Table of formation energy and lattice parameter c for crystals of space group P-4m2 that contain platinum

Included here are 9 crystals of space group P-4m2 that contain platinum, each with its formation energy and lattice parameter c. The calculations were carried out in the unnamed code at the PBE level.

| crystal | formation energy (eV/atom) | c (Å) |
|---|---|---|
| ScTaFe3Pt3 | -0.541 | 7.9406 |
| MnCoPd3Pt3 | -0.146 | 7.8169 |
| MnFe3CoPt3 | -0.156 | 7.7634 |
| Mn3FeNi3Pt | -0.055 | 7.6283 |
| MnCoNi3Pt3 | -0.167 | 7.5541 |
| FeNi3Pd3Pt | -0.041 | 7.4964 |
| FeNi3PtIr3 | -0.010 | 7.3397 |
| FeNi3PtRu3 | 0.060 | 7.3030 |
| FeCo3Ni3Pt | -0.044 | 7.0715 |

FeNi3PtRu3 has the highest formation energy of all entries, at 0.060 eV/atom. At the other end is ScTaFe3Pt3, with -0.541 eV/atom. Sorting the table by formation energy shows that the lattice parameter c is mostly smaller where the formation energy is higher, though not in every case. MnCoPd3Pt3 and MnCoNi3Pt3 go against this tendency. The formation energy of MnCoPd3Pt3 is higher (-0.146 eV/atom compared with -0.167 eV/atom), but its lattice parameter c, at 7.8169 Å, is larger than the 7.5541 Å of MnCoNi3Pt3. Splitting the table, the 6 crystals that contain nickel average -0.043 eV/atom in formation energy, and the remainder -0.281 eV/atom.